### Formation energy, elastic constant C13 and estimated Vickers hardness for a set of crystals that contain arsenic

This entry covers 6 crystals that contain arsenic. Their formation energy, elastic constant C13 and estimated Vickers hardness were calculated with PET-OMat-S, using UPET 0.3.1.

```
crystal      structure  formation energy (eV/atom)  C13 (GPa)  estimated Vickers hardness (GPa)
Al8SbAs2P5         R3m                      -0.497       37.0                              6.10
Al4In2As3P3       P3m1                      -0.402       36.0                              5.19
Ga2AsP            P3m1                      -0.366       26.6                              6.32
AlGa4As5           R3m                      -0.361       27.9                              5.87
AlGa2As2N        I-4m2                      -0.201       58.6                              6.99
InB2AsP2          P3m1                       0.109       83.9                              7.73
```

The formation energy and the estimated Vickers hardness tend to rise together. Some crystals do not follow this. Al4In2As3P3 has a higher formation energy than Al8SbAs2P5, at -0.402 eV/atom against -0.497 eV/atom. Yet its estimated Vickers hardness is lower, at 5.19 GPa against 6.10 GPa. The highest formation energy here is 0.109 eV/atom, for InB2AsP2. The lowest is -0.497 eV/atom, for Al8SbAs2P5.